Listed here are 13 films with (110) faces that contain oxygen together with their ionisation energy, surface energy, minimum direct gap and electron affinity, each calculated with r2SCAN in the unnamed code.

```
crystal        crystal structure    film  ionisation energy (eV)  surface energy (J/m²)  minimum direct gap (eV)  electron affinity (eV)
Bi2SeO6(110)                Ccce   8.0 Å                     6.9                    0.3                      3.1                   3.727
TiO2(110)               P4_2/mnm   6.5 Å                     7.8                    0.5                      2.8                   5.003
Ti3Pb2O8(110)               C2/m  16.0 Å                     5.4                    0.6                      2.5                   3.078
Ba2Sn3O8(110)               C2/m   5.7 Å                     5.0                    0.9                      2.7                   2.478
LuVO4(110)              I4_1/amd   5.0 Å                     7.9                    0.9                      3.4                   4.494
In2Ge2O7(110)               C2/m  10.5 Å                     7.7                    1.0                      2.6                   5.356
Ca2Ge3O8(110)               C2/m  15.4 Å                     7.0                    1.0                      3.8                   3.280
YPO4(110)               I4_1/amd   7.3 Å                     7.6                    1.1                      5.3                   2.310
ZnO(110)                P4_2/mnm  17.6 Å                     6.0                    1.1                      1.3                   4.717
GeO2(110)                 rutile  15.7 Å                     8.1                    1.2                      2.2                   5.954
ThSiO4(110)             I4_1/amd  10.1 Å                     7.3                    1.3                      4.7                   2.533
ZrO2(110)                 P2_1/c  10.9 Å                     6.1                    1.5                      4.2                   1.871
HfO2(110)                 P2_1/c   7.2 Å                     6.3                    1.5                      4.5                   1.785
```

There is a general tendency for the minimum direct gap to be smaller in crystals whose electron affinity is larger. The tendency does not hold for TiO2(110) and Ti3Pb2O8(110). Although the electron affinity of TiO2(110) is larger (5.003 eV, compared with 3.078 eV), its minimum direct gap of 2.8 eV is larger than the 2.5 eV of Ti3Pb2O8(110). Likewise, LuVO4(110) does not follow the tendency when set beside Ba2Sn3O8(110). Its electron affinity is larger (4.494 eV against 2.478 eV for Ba2Sn3O8(110)), and yet its minimum direct gap (3.4 eV) is larger than that of Ba2Sn3O8(110) (2.7 eV). Averaged over the 3 crystals that contain germanium, the electron affinity is 4.863 eV. For the others the average is 3.200 eV.